The table lists substitution energy and maximum atomic spin moment for 7 point defects in crystals that contain niobium, calculated with LDA in VASP 6.6.1.

| crystal | crystal structure | defect | substitution energy (eV) | max. spin moment of an atom (μB) |
|---|---|---|---|---|
| Nb2VWO8 | P2/m | Se-doped, cell of 24 atoms | 6.26 | 1.362 |
| Ti2NbVO8 | Cm | Pb-doped, cell of 36 atoms | 5.82 | 1.358 |
| TaNbO5 | Pm | N-doped, cell of 28 atoms | 5.49 | 0.474 |
| NbAlO4 | Cmmm | N-doped, cell of 24 atoms | 5.05 | 0.316 |
| Mg2NbAlO6 | R3 | Si-doped, cell of 40 atoms | 2.24 | 0.212 |
| TiNbPb2O6 | P4/mmm | V-doped, cell of 40 atoms | 1.89 | 1.374 |
| Nb2Cr2CN | P4mm | Co-doped, cell of 24 atoms | 0.64 | 0.532 |

The maximum atomic spin moment ranges from 0.212 μB for Si-doped Mg2NbAlO6 to 1.374 μB for V-doped TiNbPb2O6. Sorting the crystals by substitution energy does not bring any clear order into their maximum atomic spin moments. The defect energies are given for neutral defects, with atoms exchanged with the pure elements.